**Calculated mean nearest-neighbour distance and density of crystals that contain indium**

This table collects calculated mean nearest-neighbour distance and density for 14 crystals that contain indium, obtained with LDA in VASP. Unlike the other columns, the mean atomic mass is not calculated but taken from the formula.

```
crystal	mean nearest-neighbour distance (Å)	mean atomic mass (u)	density (g/cm³)
NbVIn2O8 (P2)	1.89	42	6.17
AlIn3O6 (R3)	1.98	47	6.89
Y6InBN8 (C2/m)	2.05	48	5.61
AlInP2 (P-4m2)	2.41	51	3.79
Mg4AlIn3 (R-3m)	3.00	59	4.56
GaIn2P3 (Cc)	2.40	65	4.73
GaInNi4 (P-6m2)	2.38	70	9.61
InNi6Sn (P-6m2)	2.50	73	10.06
GaIn5As2P4 (Pm)	2.48	76	5.13
InBiSO2 (I4mm)	2.36	78	8.05
In3Ni2Pd (Cmmm)	2.61	95	9.08
In2Pd8Se (P4/mmm)	2.65	105	11.28
In2SbAs (R3m)	2.66	107	5.79
GaIn2Sb3 (Imm2)	2.68	111	5.81
```

Among these crystals, the mean nearest-neighbour distance is largest for Mg4AlIn3 (3.00 Å) and smallest for NbVIn2O8 (1.89 Å). As a tendency, the mean nearest-neighbour distance increases with the mean atomic mass. An exception appears when InBiSO2 is compared with Mg4AlIn3. With a mean atomic mass of 78 u against 59 u, InBiSO2 has the higher mean atomic mass, while its mean nearest-neighbour distance (2.36 Å) is smaller than that of Mg4AlIn3 (3.00 Å).

Measured volumes are usually slightly larger than those from LDA. The densities calculated here are thus slightly too high.